**Data set of crystals that contain aluminium: mean nearest-neighbour distance, shear modulus, elastic constant C11 and elastic constant C13**

For 11 crystals that contain aluminium we calculated the mean nearest-neighbour distance, shear modulus, elastic constant C11 and elastic constant C13 with SevenNet-0, using SevenNet, and collected the results in the table below.

\begin{tabular}{lrrrr}
\hline
crystal & mean nearest-neighbour distance (Å) & shear modulus (GPa) & C11 (GPa) & C13 (GPa) \\
\hline
ScAlCd4O7 (P6\_3/mmc) & 2.1023 & 25 & 146 & 96.1 \\
AlCoNi (P3m1) & 2.4502 & 58 & 266 & 97.6 \\
YScAlN3 (P3m1) & 2.2289 & 87 & 304 & 141.9 \\
TiAl2CoNi2 (P3m1) & 2.4616 & 41 & 250 & 122.9 \\
Al5CuIr (P-6m2) & 2.6439 & 30 & 153 & 90.6 \\
Al2In4Sb5As (P3m1) & 2.7445 & 13 & 56 & 31.9 \\
La2VAlO6 (P4/mmm) & 2.0678 & 63 & 285 & 101.7 \\
La2ScAlO6 (R-3) & 2.0462 & 46 & 262 & 93.0 \\
Al2GaSb3 (P3m1) & 2.6940 & 17 & 71 & 33.6 \\
CaLaAlO4 (I4mm) & 2.0644 & 76 & 237 & 113.8 \\
Al3InO6 (R3) & 1.9089 & 96 & 363 & 104.9 \\
\hline
\end{tabular}

- The shear modulus and the mean nearest-neighbour distance mostly move in opposite directions: a higher shear modulus usually comes with a smaller mean nearest-neighbour distance.
- YScAlN3 and La2ScAlO6 are an example where the tendency fails: the shear modulus of YScAlN3 is higher (87 GPa against 46 GPa), and still its mean nearest-neighbour distance, 2.2289 Å, is larger than the 2.0462 Å found for La2ScAlO6.
- Al2In4Sb5As has the largest mean nearest-neighbour distance in the table, at 2.7445 Å. The smallest mean nearest-neighbour distance belongs to Al3InO6, at 1.9089 Å.